For 11 films with (11-20) faces, I computed the electron affinity, ionisation energy and minimum direct gap with CP2K at the PBE+D3 level, and the results are collected in the following table. I took the structures from an earlier relaxation with PBEsol.

| crystal | crystal structure | film | electron affinity (eV) | ionisation energy (eV) | minimum direct gap (eV) |
|---|---|---|---|---|---|
| CsBrF6(11-20) | R-3 | 11.9 Å | 4.35 | 8.24 | 3.9 |
| ZnS(11-20) | R3m | 5.7 Å | 3.20 | 5.99 | 2.8 |
| Mg2Zn2TeSe3(11-20) | – | 8 Å, Te at the surface | 3.60 | 5.81 | 2.2 |
| AlInCdO4(11-20) | R3m | 5.0 Å | 4.67 | 5.69 | 1.1 |
| Al2AsP(11-20) | R3m | 9.9 Å | 4.58 | 5.43 | 1.3 |
| Ga2In3As2P3(11-20) | R3m | 8.2 Å | 3.93 | 5.17 | 1.3 |
| Al2SbAs(11-20) | P3m1 | 10.4 Å | 4.00 | 5.05 | 1.3 |
| Ge3Sn(11-20) | R3m | 4.2 Å, H-capped | 3.29 | 4.99 | 2.0 |
| GaAs(11-20) | wurtzite | 12.0 Å | 3.70 | 4.86 | 1.2 |
| Mg2ZnS3(11-20) | P-3m1 | 5.4 Å | 4.37 | 4.59 | 0.3 |
| Mg2ZnO3(11-20) | P-3m1 | 7.5 Å | 3.44 | 4.57 | 1.1 |

The minimum direct gap is largest for CsBrF6(11-20) and smallest for Mg2ZnS3(11-20), with values of 3.9 eV and 0.3 eV. A higher ionisation energy usually goes together with a larger minimum direct gap in this table. The tendency does not hold for AlInCdO4(11-20) and Ge3Sn(11-20). The ionisation energy is 5.69 eV for AlInCdO4(11-20) and 4.99 eV for Ge3Sn(11-20), so it is higher for AlInCdO4(11-20), whereas the minimum direct gap of AlInCdO4(11-20) (1.1 eV) is smaller than that of Ge3Sn(11-20) (2.0 eV).